**Calculated mean nearest-neighbour distance and surface energy across films that contain cobalt**

The table lists the mean nearest-neighbour distance and surface energy of 15 films that contain cobalt, which we calculate with PET-OMat-S in UPET 0.3.1.

| crystal | crystal structure | film | mean nearest-neighbour distance (Å) | surface energy (J/m²) |
|---|---|---|---|---|
| Co3NiCu(010) | Imm2 | 5.3 Å | 2.423 | 2.34 |
| Fe6Co5Ni(010) | Cmmm | 17.8 Å | 2.431 | 2.28 |
| FeCo2Ge(110) | Heusler | 4.0 Å | 2.402 | 1.64 |
| MnCoNiPd(110) | Pmm2 | 4.2 Å | 2.447 | 1.59 |
| AlCo(10-10) | R-3m | 6.2 Å | 2.418 | 1.52 |
| AlCoO3(0001) | R-3 | 17.1 Å | 1.846 | 1.51 |
| Al2CoPt(110) | P4/mmm | 6.4 Å | 2.508 | 1.35 |
| TiCo2Hg(110) | Heusler | 8.6 Å | 2.450 | 1.33 |
| CoSi2(111) | fluorite | 6.2 Å | 2.294 | 1.28 |
| CoAuSi2(100) | Pmn2_1 | 5.2 Å | 2.283 | 1.18 |
| NaCoO2(11-20) | P6_3/mmc | 7.3 Å | 1.981 | 1.04 |
| Al2In2CoAu(11-20) | R-3m | 6.3 Å | 2.518 | 0.96 |
| CoSi(110) | CsCl type | 5.9 Å | 2.365 | 0.85 |
| CoOsSb4(110) | P2/m | 11.3 Å | 2.532 | 0.82 |
| Co2SbAsS2(001) | P2_1 | 11.5 Å | 2.285 | 0.77 |

Of all entries, Co3NiCu(010) has the highest surface energy, at 2.34 J/m², and Co2SbAsS2(001) has the lowest, at 0.77 J/m². Across the table, the surface energy gives no clear guide to the mean nearest-neighbour distance.